The table below lists the minimum direct gap, ionisation energy and electron affinity of 11 films that contain magnesium, all calculated with PBE in CP2K 2026.2. The geometries used here come from an earlier relaxation with LDA.

```
crystal         crystal structure                     film  minimum direct gap (eV)  ionisation energy (eV)  electron affinity (eV)
MgSiO3(10-11)                 R-3                   11.7 Å                      3.5                     5.5                     2.0
MgSnO3(0001)                  R-3                   13.9 Å                      3.3                     6.0                     2.8
Mg2SeS(11-20)                 R3m                   18.2 Å                      2.8                     6.4                     3.6
MgGeO3(11-20)                 R-3                    7.4 Å                      2.8                     7.0                     4.2
MgTi2O5(001)                 Cmcm                    9.9 Å                      2.7                     6.1                     3.8
MgZnO2(010)                    Cm                    8.1 Å                      2.1                     5.7                     3.5
MgSnSeS(11-20)                R3m                    5.9 Å                      2.0                     5.0                     3.3
MgZn2O3(11-20)               P3m1                    6.4 Å                      1.9                     5.7                     3.8
MgSnTeS(11-20)                R3m                   18.3 Å                      0.5                     4.1                     3.6
Mg4SiGe(101)               P4/mmm                   10.9 Å                      0.5                     3.3                     2.8
MgCd3O4(110)                    –  14 Å, Mg at the surface                      0.5                     5.1                     4.6
```

Of the crystals listed, MgGeO3(11-20) has the highest ionisation energy (7.0 eV) and Mg4SiGe(101) the lowest (3.3 eV). There is a tendency, rather than a strict rule, for a larger minimum direct gap to accompany a higher ionisation energy. One case running against this is MgSiO3(10-11), whose minimum direct gap (3.5 eV) exceeds that of MgTi2O5(001) (2.7 eV) while its ionisation energy (5.5 eV) is lower than that of MgTi2O5(001) (6.1 eV). Of the crystals in the table, 7 contain oxygen. Their ionisation energy averages 5.9 eV, against 4.7 eV for the others.